## Calculated values of surface energy and mean nearest-neighbour distance for films with (110) faces

We calculate the surface energy and mean nearest-neighbour distance of 10 films with (110) faces with PET-OMAD-S in UPET 0.3.1, and the table below gives the results.

| crystal | crystal structure | film | surface energy (J/m²) | mean nearest-neighbour distance (Å) |
|---|---|---|---|---|
| BAs(110) | zinc blende | 11.8 Å | 1.622 | 2.041 |
| TaVC2(110) | P4/mmm | 8.7 Å | 1.416 | 2.070 |
| TiNbC2(110) | P4/mmm | 6.6 Å | 1.768 | 2.136 |
| FeSi2(110) | fluorite | 9.4 Å | 1.795 | 2.286 |
| GaInP2(110) | Pmn2_1 | 10.7 Å | 0.982 | 2.408 |
| Cu(110) | fcc | 6.3 Å | 1.971 | 2.444 |
| HfPtSi(110) | half-Heusler | 4.3 Å | 2.076 | 2.494 |
| Ti3Pd5(110) | P4/mmm | 11.7 Å | 1.612 | 2.595 |
| Mo(110) | bcc | 11.2 Å | 2.996 | 2.649 |
| CsCl(110) | CsCl type | 14.4 Å | 0.157 | 3.480 |

We find no clear link between surface energy and mean nearest-neighbour distance here. Of all entries, Mo(110) shows the highest surface energy (2.996 J/m²) and CsCl(110) the lowest surface energy (0.157 J/m²).